Crystals of space group P6/mmm: minimum optical phonon frequency and maximum zone-centre phonon frequency without LO shift

Here we collect calculated minimum optical phonon frequency and maximum zone-centre phonon frequency without LO shift for 15 crystals of space group P6/mmm. The calculations used MACE-MPA-0 and were run in MACE. No calculation was needed for the mean atomic mass, since it follows from the formula.

| crystal | min. optical phonon at Γ (cm⁻¹) | mean atomic mass (u) | max. phonon at Γ, no LO shift (cm⁻¹) |
|---|---|---|---|
| TaMn2B6 | 106.13 | 39.5 | 903.4 |
| NbB2 | 354.44 | 38.2 | 757.9 |
| Cs2Zn3TeN2 | -70.12 | 77.2 | 636.5 |
| MgB2 | 327.75 | 15.3 | 583.7 |
| LaEuAl6Ru4 | -30.62 | 71.4 | 328.2 |
| ScRe6Ge6 | -51.77 | 122.9 | 273.1 |
| LaGdRu6Sn4 | -77.03 | 114.8 | 266.6 |
| ScRh5 | -78.35 | 93.3 | 256.8 |
| YGa2 | 39.08 | 76.1 | 256.4 |
| CoNiSn2 | 64.47 | 88.8 | 253.5 |
| Cu2Mo | 84.77 | 74.3 | 239.9 |
| CdCo | -58.53 | 85.7 | 230.6 |
| BaSn5 | 38.46 | 121.8 | 124.7 |
| TlAs2 | -83.07 | 118.1 | 83.1 |
| TlBi2 | 30.31 | 207.4 | 67.6 |

TaMn2B6 has the highest maximum zone-centre phonon frequency without LO shift in the table (903.4 cm⁻¹), and TlBi2 the lowest (67.6 cm⁻¹). Crystals with a higher maximum zone-centre phonon frequency without LO shift mostly have a lower mean atomic mass, though this is a tendency and not a strict rule. The trend does not hold for ScRe6Ge6 and CdCo. The maximum zone-centre phonon frequency without LO shift is 273.1 cm⁻¹ for ScRe6Ge6 and 230.6 cm⁻¹ for CdCo, while the mean atomic mass is 122.9 u and 85.7 u respectively, so the mean atomic mass of ScRe6Ge6 is higher. Another exception is found for LaGdRu6Sn4 and Cu2Mo. With 266.6 cm⁻¹, LaGdRu6Sn4 has a higher maximum zone-centre phonon frequency without LO shift than Cu2Mo with 239.9 cm⁻¹, while the mean atomic mass of LaGdRu6Sn4 (114.8 u) is higher than that of Cu2Mo (74.3 u). Of the crystals in the table, 3 contain boron. Their mean maximum zone-centre phonon frequency without LO shift is 748.3 cm⁻¹, while the others average 251.4 cm⁻¹.

In the phonon table, negative frequencies are the usual way of writing imaginary ones. An imaginary frequency means the structure is not stable in this form.